This update covers 15 point defects in crystals that contain sulfur, with the outward shift of the neighbours, maximum shift of a host atom, density of states near the Fermi level and defect formation energy of each calculated with r2SCAN+D3(BJ) in VASP.

```
crystal      crystal structure                                             defect  mean outward shift of neighbours (Å)  max. shift of a host atom (Å)  DOS within 0.4 eV of the Fermi level (states/eV per atom)  defect formation energy (eV)
TiWSe2S2                 P-6m2                        S vacancy, cell of 23 atoms                                 0.265                            0.9                                                       0.24                           1.5
Ti2SnS6                  P-31m                        S vacancy, cell of 26 atoms                                 0.183                            0.4                                                       0.12                           1.3
TaNbPdS6                    Cm          S vacancy (site 1 of 6), cell of 26 atoms                                 0.125                            0.3                                                       0.25                           2.8
TiMoTe2S2                P-6m2                Te-on-Ti antisite, cell of 24 atoms                                 0.166                            0.2                                                       0.46                           4.9
NbMoSe2S2                P-6m2                Se-on-Mo antisite, cell of 24 atoms                                 0.111                            0.2                                                       0.52                           5.1
Bi3Sb3Se4S2               P3m1  Sb-on-Se antisite (site 2 of 4), cell of 36 atoms                                 0.009                            0.2                                                       0.18                           1.2
NbW2MoS8                  Pmm2          W vacancy (site 1 of 2), cell of 23 atoms                                 0.041                            0.1                                                       0.52                           6.6
TaWTeS3                   P3m1                       Te vacancy, cell of 23 atoms                                -0.089                            0.1                                                       0.37                           2.2
NbW3SeS7                  P3m1    S-on-W antisite (site 2 of 3), cell of 36 atoms                                 0.062                            0.1                                                       0.25                           5.7
TaWS4                    P-6m2                        W vacancy, cell of 23 atoms                                 0.055                            0.1                                                       0.60                           6.4
NbWMo2S8                  Pmm2         Mo vacancy (site 1 of 2), cell of 23 atoms                                 0.042                            0.1                                                       0.54                           6.9
NbMo3S8                   Pmm2          S vacancy (site 4 of 4), cell of 23 atoms                                -0.016                            0.1                                                       0.31                           3.5
VMoSe2S2                 P-6m2                 V-on-Mo antisite, cell of 24 atoms                                -0.050                            0.0                                                       0.40                           0.1
VMoS4                    P-6m2                       Mo vacancy, cell of 23 atoms                                 0.012                            0.0                                                       0.39                           7.2
NbWS4                     Pmma                 W-on-Nb antisite, cell of 24 atoms                                -0.038                            0.0                                                       0.35                           0.8
```

On the whole, the maximum shift of a host atom follows the outward shift of the neighbours upward, although some crystals may not fit the trend. A case that breaks the pattern is the S-on-W antisite in NbW3SeS7 next to the Sb-on-Se antisite in Bi3Sb3Se4S2. Its outward shift of the neighbours is larger, 0.062 Å compared with 0.009 Å, and still its maximum shift of a host atom is smaller, 0.1 Å compared with 0.2 Å. Of the crystals in the table, the S vacancy in TiWSe2S2 has the largest outward shift of the neighbours, at 0.265 Å, and the Te vacancy in TaWTeS3 the smallest, at -0.089 Å.